## The electronic permittivity, minimum direct gap and minimum optical phonon frequency of crystals that contain thorium

The table below lists the electronic permittivity, minimum direct gap and minimum optical phonon frequency of 10 crystals that contain thorium, all calculated with PBEsol in VASP.

```
crystal,structure,electronic relative permittivity,minimum direct gap (eV),min. optical phonon at Γ (cm⁻¹)
ThO2,fluorite,4.9,4.5,282.91
ThGeO4,I4_1/a,4.5,4.1,111.62
ThCN,C2/m,7.5,1.9,93.10
Th2TeN2,I4/mmm,10.1,1.5,67.57
ThO2,Pnma,5.5,3.4,60.54
Th2SeN2,I4/mmm,9.1,1.7,59.89
ThO2,rutile,4.3,4.2,59.72
Th2SN2,I4/mmm,8.6,1.8,55.20
ThCs2F6,P-62m,2.6,6.5,39.54
Th2ZrO6,P-3m1,5.3,3.9,-69.67
```

We find no clear pattern linking the electronic permittivity to the minimum optical phonon frequency in this set. The series Th2SN2 55.20 cm⁻¹, Th2SeN2 59.89 cm⁻¹, Th2TeN2 67.57 cm⁻¹ replaces one element by the next one down its group, and the minimum optical phonon frequency grows each time. The crystals ThO2 (Pnma) and Th2SeN2 have nearly the same minimum optical phonon frequency (60.54 cm⁻¹ and 59.89 cm⁻¹) but clearly different electronic permittivities (5.5 and 9.1). For the minimum optical phonon frequency, the extremes are ThO2 (fluorite) (282.91 cm⁻¹) and Th2ZrO6 (-69.67 cm⁻¹), the former being the highest and the latter the lowest. In the table, a negative frequency stands for an imaginary one. An imaginary frequency means that the structure is not stable in this form.